Using Quantum ESPRESSO 7.5, we computed the volume per atom, lattice parameter b, formation energy and lattice parameter c of 8 crystals of space group P2/m that contain tin at the PBE level. The results are listed in the table.

\begin{tabular}{lrrrr}
\hline
crystal & volume per atom (Å³) & b (Å) & formation energy (eV/atom) & c (Å) \\
\hline
Co3Ag3Au2Sn4 & 17.6 & 4.295 & 0.12 & 8.884 \\
Cu3Ag3Au2Sn4 & 19.5 & 4.012 & 0.03 & 8.724 \\
Ni3Ag3Au2Sn4 & 18.3 & 4.224 & -0.02 & 8.410 \\
CuAuSnBi & 22.9 & 4.447 & -0.04 & 7.700 \\
LiSn & 20.8 & 3.240 & -0.34 & 7.775 \\
NbSnTe2Se2 & 29.2 & 3.725 & -0.39 & 7.138 \\
GeSnPb2Cl8 & 27.7 & 4.921 & -1.01 & 8.492 \\
Ba4SnPbO8 & 18.0 & 3.584 & -2.06 & 10.728 \\
\hline
\end{tabular}

In general, the volume per atom decreases as the lattice parameter c increases, so that a larger lattice parameter c mostly goes with a smaller volume per atom. This trend is not without exceptions. GeSnPb2Cl8 has a larger lattice parameter c than LiSn (8.492 Å against 7.775 Å), yet its volume per atom is larger (27.7 Å³ against 20.8 Å³). The largest lattice parameter c in the table belongs to Ba4SnPbO8 (10.728 Å) and the smallest lattice parameter c to NbSnTe2Se2 (7.138 Å). Ni3Ag3Au2Sn4 and GeSnPb2Cl8 have nearly the same lattice parameter c (8.410 Å and 8.492 Å) but clearly different values of the volume per atom (18.3 Å³ and 27.7 Å³). The calculations leave open whether all of the crystals considered can be made, as some of them exist only on paper.